Summary of net spin moment per atom and work function for films that contain nickel

The table below lists the net spin moment per atom and work function of 13 films that contain nickel. All values were calculated with PBE in VASP 6.6.1.

```
crystal            crystal structure                     film  net moment per atom (μB)  work function (eV)
Fe3Ni2(010)                     Fmmm                    7.6 Å                       1.9               4.649
MnNi2(110)                    I4/mmm                    3.7 Å                       1.7               4.548
FeNi(100)                       C2/m                   16.5 Å                       1.7               4.816
FeCoNi2(110)                    Pmm2                    6.1 Å                       1.5               4.920
Ga2Fe3Ni3(111)                     –   8 Å, Ni at the surface                       1.1               4.710
FeNi3Pt2(110)                      –  12 Å, Fe at the surface                       1.0               4.528
CoNi2Cu(110)                    P4mm                    3.5 Å                       0.8               4.795
Ni3Pd(100)                      Pmmn                    4.2 Å                       0.6               5.018
FeNi3B2(110)                    Fmm2                    7.3 Å                       0.5               4.620
Ni2Cu(11-20)               CdI2 type                    3.8 Å                       0.4               4.413
Ni2Au(100)                      C2/m                    6.5 Å                       0.4               5.094
VNi2Pd2Si2Ge(010)                  –   12 Å, V at the surface                       0.4               3.805
InNi3(111)                Cu3Au type                    4.3 Å                       0.3               4.550
```

There is no clear connection between the work function and the net spin moment per atom of these crystals.